This table reports the density, formation energy, lattice parameter a and band gap of 8 crystals of space group I4/mcm that contain gallium, calculated with PBEsol using VASP.

| crystal | density (g/cm³) | formation energy (eV/atom) | a (Å) | band gap (eV) |
|---|---|---|---|---|
| GaInTe2 | 6.41 | −0.265 | 8.26 | 0.0 |
| Zr2Ga | 7.08 | −0.509 | 6.62 | 0.0 |
| Hf2Ga | 12.39 | −0.438 | 6.60 | 0.0 |
| LaGaO3 | 7.32 | −2.805 | 5.45 | 3.4 |
| GaInO3 | 7.13 | −1.564 | 5.44 | 0.5 |
| YGaO3 | 6.32 | −2.737 | 5.34 | 3.5 |
| ScGaO3 | 5.27 | −2.487 | 5.29 | 2.5 |
| AlGaO3 | 5.12 | −2.116 | 5.26 | 0.5 |

Crystals with a larger lattice parameter a tend to have a smaller band gap. One deviation concerns LaGaO3 and AlGaO3, where the lattice parameter a is larger for LaGaO3 (5.45 Å, compared with 5.26 Å for AlGaO3) but the band gap of LaGaO3 (3.4 eV) is larger than that of AlGaO3 (0.5 eV). The smallest lattice parameter a is found for AlGaO3 (5.26 Å), the largest lattice parameter a for GaInTe2 (8.26 Å).